Calculated shear modulus, longitudinal speed of sound and volume per atom for crystals of space group P4/mmm that contain copper

We calculate the shear modulus, longitudinal speed of sound and volume per atom of 10 crystals of space group P4/mmm that contain copper with PBEsol in VASP 6.6.1 and collect the values in the table below.

```
crystal	shear modulus (GPa)	longitudinal speed of sound (km/s)	volume per atom (Å³)
TaCu	62.3	4.47	14.6
Y2InCu	32.6	4.23	23.3
Al6CuW	28.0	5.24	14.9
Ni4CuAgSn2	38.6	4.66	13.5
Al3Cu2Ru	85.5	6.41	13.0
NaCuO	37.6	5.34	14.0
Al5CuWMo	109.2	6.66	14.4
InCuPb2	9.5	2.60	24.0
NbCu2Pt	24.5	4.31	14.1
Sc3AlCu2	45.7	5.75	17.4
```

The table shows a tendency for the longitudinal speed of sound to increase with the shear modulus. TaCu and NaCuO go against this tendency: TaCu has the higher shear modulus (62.3 GPa against 37.6 GPa), yet its longitudinal speed of sound is lower (4.47 km/s against 5.34 km/s). InCuPb2 shows the lowest shear modulus, 9.5 GPa, and Al5CuWMo the highest, 109.2 GPa.